## Computed effective electron mass and mean nearest-neighbour distance of selected crystals of two elements

We report calculated effective electron mass and mean nearest-neighbour distance for 7 crystals of two elements. Calculations used rVV10 in Quantum ESPRESSO.

| crystal | electron mass (mₑ) | mean nearest-neighbour distance (Å) |
|---|---|---|
| HfCl4 (P2/c) | 2.37 | 2.3959 |
| CS2 (rutile) | 1.02 | 1.5648 |
| BeCl2 (Ibam) | 0.63 | 2.0424 |
| SnCl4 (P2/c) | 0.59 | 2.4379 |
| WS2 (P6_3/mmc) | 0.55 | 2.4405 |
| Te2C (rutile) | 0.52 | 1.9552 |
| AlN (rock salt) | 0.39 | 2.0514 |

Among the listed crystals, mean nearest-neighbour distance is largest for WS2 (2.4405 Å) and smallest for CS2 (1.5648 Å). Within this table, mean nearest-neighbour distance does not follow effective electron mass in any evident way.